### Results for films that contain calcium: minimum direct gap and ionisation energy

For 7 films that contain calcium, the minimum direct gap and ionisation energy were calculated with LDA, using SIESTA, and are collected in the table. All structures had previously been relaxed using r2SCAN.

| crystal | crystal structure | film | minimum direct gap (eV) | ionisation energy (eV) |
|---|---|---|---|---|
| CaBrCl(110) | P2/m | 10.6 Å | 4.36 | 6.835 |
| CaLi2SiO4(100) | I-42m | 7.6 Å | 3.55 | 7.113 |
| CaC2(010) | C2/c | 4.1 Å | 3.33 | 5.933 |
| CaCd2C3N6(010) | C2/m | 10.7 Å | 2.84 | 5.648 |
| Sr2Ca2BiSbO(100) | I4mm | 9.5 Å | 0.47 | 2.409 |
| Ca4Bi2O(100) | I4/mmm | 9.4 Å | 0.47 | 2.836 |
| Ca2Ge(010) | Pnma | 9.6 Å | 0.29 | 2.363 |

Of the listed crystals, CaLi2SiO4(100) has the highest ionisation energy, at 7.113 eV, and Ca2Ge(010) the lowest, at 2.363 eV. In general, the minimum direct gap is larger where the ionisation energy is higher. One exception is given by CaLi2SiO4(100) and CaBrCl(110), with values of ionisation energy of 7.113 eV and 6.835 eV and values of minimum direct gap of 3.55 eV and 4.36 eV. Here the crystal with the higher ionisation energy, CaLi2SiO4(100), has the smaller minimum direct gap.